Crystals of space group P-6m2 and their Poisson's ratio, shear modulus, birefringence and mean nearest-neighbour distance

What we had here were 7 crystals of space group P-6m2, and for each of them we calculated the Poisson's ratio, shear modulus, birefringence and mean nearest-neighbour distance with PBEsol, using VASP.

| crystal | Poisson's ratio | shear modulus (GPa) | birefringence, extraordinary less ordinary index | mean nearest-neighbour distance (Å) |
|---|---|---|---|---|
| Cs2Mg2I3Br3 | 0.3664 | 3.71 | 0.000 | 2.9946 |
| K3IBr2 | 0.2975 | 6.57 | 0.009 | 3.3358 |
| Na2Be3S4 | 0.2862 | 19.11 | −0.335 | 2.2093 |
| Ba3SeS2 | 0.2810 | 22.21 | 0.071 | 3.1794 |
| Sc2CuAgO4 | 0.3629 | 42.85 | −0.133 | 1.9773 |
| LuY2ScO6 | 0.3094 | 68.11 | −0.012 | 2.1301 |
| Y2AlGaO6 | 0.3056 | 79.93 | −0.030 | 1.9594 |

Looking down the shear modulus column, Y2AlGaO6 came out on top with 79.93 GPa, while Cs2Mg2I3Br3 was at the other end with 3.71 GPa. On the whole, mean nearest-neighbour distance and shear modulus pulled in opposite directions here. Where the mean nearest-neighbour distance was larger, the shear modulus was mostly lower. K3IBr2 and Cs2Mg2I3Br3 were among the cases that broke the trend. With 3.3358 Å, K3IBr2 had a mean nearest-neighbour distance that was larger than the 2.9946 Å of Cs2Mg2I3Br3, and still its shear modulus of 6.57 GPa was higher than the 3.71 GPa of Cs2Mg2I3Br3. The mean nearest-neighbour distance alone did not settle the shear modulus. Sc2CuAgO4 at 1.9773 Å and Y2AlGaO6 at 1.9594 Å were close in mean nearest-neighbour distance, yet their shear moduli were 42.85 GPa and 79.93 GPa.